# Work function and net spin moment per atom for a set of films that contain vanadium

Consider 13 films that contain vanadium. For each of them, work function and net spin moment per atom were calculated with r2SCAN, using the unnamed plane-wave code, and the results are collected in the table. The crystal structures used here had previously been relaxed with PBE.

```
crystal            crystal structure                    film  work function (eV)  net moment per atom (μB)
Hf3V3S4O8(110)                     –   7 Å, S at the surface                 6.2                     0.167
V2SO3(100)                         –   9 Å, S at the surface                 6.2                     0.336
TiV3O8(001)                     Immm                   9.8 Å                 5.8                     0.250
V2SeO3(100)                        –  9 Å, Se at the surface                 5.5                     0.422
VTeO(100)                       Cmmm                  12.8 Å                 5.2                     0.408
TiVO4(010)                    Pmn2_1                  11.1 Å                 5.1                     0.167
VO2(001)                        C2/m                  12.3 Å                 5.1                     0.333
Li2VO3(010)                       Cc                  12.7 Å                 5.0                     0.167
Sc4V3In2N9(10-10)                  –  8 Å, In at the surface                 4.8                     0.128
Ta3V2N5(11-20)                     –   7 Å, V at the surface                 4.0                     0.368
Ta5V2N7(11-20)                     –  10 Å, V at the surface                 3.9                     0.277
VNi2Pd2Si2Ge(010)                  –  12 Å, V at the surface                 3.9                     0.411
LiLaVO4(100)                  P4/nmm                   7.6 Å                 3.2                     0.143
```

Comparing work function with net spin moment per atom row by row, no consistent pattern appears. Both VTeO(100) and TiVO4(010) have close values of work function (5.2 eV and 5.1 eV), yet VTeO(100) has a net spin moment per atom of 0.408 μB and TiVO4(010) one of 0.167 μB. At the top of the range stands V2SeO3(100), with a net spin moment per atom of 0.422 μB. At the bottom stands Sc4V3In2N9(10-10), with 0.128 μB.